This table holds the minimum direct gaps for 7 crystals of space group P3m1. None of it is measured: the numbers were computed with LDA, using GPAW. Before these calculations, all structures had been relaxed with PBE+D3(BJ). The mean atomic mass is not a calculated result. It follows directly from the formula.

| crystal | mean atomic mass (u) | minimum direct gap (eV) |
|---|---|---|
| ZnS | 48.72 | 1.9 |
| TiPBr | 52.91 | 1.2 |
| Zr3SeS5 | 56.99 | 0.9 |
| W2Mo2TeS7 | 75.97 | 1.1 |
| HfSnSeS3 | 78.73 | 1.3 |
| Ga2TeSe | 86.50 | 0.2 |
| AuBiO2 | 109.49 | 0.7 |

If you sort by mean atomic mass, you will see the minimum direct gap fall as the mean atomic mass rises for most of the crystals, though not for every one. An exception to watch for is HfSnSeS3. Its mean atomic mass of 78.73 u is above the 56.99 u of Zr3SeS5, and still its minimum direct gap (1.3 eV) is larger than that of Zr3SeS5 (0.9 eV).